# Computed volume per atom, Young's modulus and Debye temperature for crystals that contain sulfur

Here we look at 13 crystals that contain sulfur. For each one, the volume per atom, Young's modulus and Debye temperature were computed with PBE, using Quantum ESPRESSO, and the results are collected in the table.

| crystal | volume per atom (Å³) | Young's modulus (GPa) | elastic Debye temperature (K) |
|---|---|---|---|
| La2Se2S (P-6m2) | 35.2 | 29.2 | 158 |
| Ta2S5 (C2/m) | 31.1 | 34.6 | 194 |
| MgCdSeS (Pmm2) | 26.4 | 45.4 | 234 |
| Mg3Se2S (P3m1) | 25.6 | 46.0 | 279 |
| LaS (rock salt) | 25.5 | 104.5 | 305 |
| LiInS (P4/mmm) | 22.3 | 44.0 | 252 |
| Ge2PbS3 (P-3m1) | 22.3 | 99.0 | 316 |
| Cd2SeS (P4/mmm) | 22.0 | 79.5 | 261 |
| LaLuSO2 (P3m1) | 21.7 | 43.8 | 202 |
| CaMgS2 (P4/mmm) | 20.8 | 105.2 | 491 |
| Al3GaS6 (R3) | 17.8 | 117.9 | 481 |
| SrPbS2O6 (Pm) | 15.0 | 61.4 | 292 |
| Mg4Al6SO12 (I-43m) | 14.0 | 109.1 | 564 |

Sort the rows by Debye temperature and the Young's modulus mostly climbs along with it, so a higher Debye temperature usually means a higher Young's modulus. Mg3Se2S and Cd2SeS run against this tendency. Mg3Se2S has the higher Debye temperature of the two (279 K and 261 K), while its Young's modulus is lower (46.0 GPa and 79.5 GPa). Averaged over the 4 crystals that contain selenium, the Young's modulus is 50.0 GPa, compared with 79.9 GPa for the remaining crystals. PBE usually gives volumes slightly larger than measured ones, and so densities that are slightly too low.